# Calculated lattice parameter a and density of crystals of space group Fm-3m that contain chlorine

Using MACE 0.3.16 with MACE-MPA-0, we computed lattice parameter a and density for 17 crystals of space group Fm-3m that contain chlorine. The values follow. The mean atomic mass is not a calculated result but follows from the formula.

| crystal | a (Å) | mean atomic mass (u) | density (g/cm³) |
|---|---|---|---|
| LiScAg2Cl6 | 9.7962 | 48 | 3.39 |
| Na2SnCl6 | 9.9948 | 42 | 2.51 |
| K2InCuCl6 | 10.1740 | 47 | 2.96 |
| Tl2SnCl6 | 10.2264 | 82 | 4.60 |
| Rb2TiCl6 | 10.2836 | 48 | 2.64 |
| Rb2WCl6 | 10.3040 | 63 | 3.45 |
| Li6CoCl8 | 10.3518 | 26 | 2.30 |
| Li6ZnCl8 | 10.3558 | 26 | 2.34 |
| Rb2PtCl6 | 10.3631 | 64 | 3.45 |
| Rb2MoCl6 | 10.3646 | 53 | 2.86 |
| Li6CdCl8 | 10.4618 | 29 | 2.54 |
| Li6HgCl8 | 10.5002 | 35 | 3.02 |
| Cs2WCl6 | 10.6759 | 74 | 3.62 |
| Cs2HfCl6 | 10.7886 | 73 | 3.48 |
| Cs2YAgCl6 | 10.8830 | 68 | 3.48 |
| K3SbCl6 | 11.2818 | 45 | 2.09 |
| Na6MnCl8 | 11.3550 | 32 | 2.16 |

No clear link between the density and the lattice parameter a appears here. Of all entries, Na6MnCl8 has the largest lattice parameter a, at 11.3550 Å, and LiScAg2Cl6 the smallest, at 9.7962 Å. The series Li6ZnCl8 10.3558 Å, Li6CdCl8 10.4618 Å, Li6HgCl8 10.5002 Å shows a lattice parameter a that rises at every step down the group.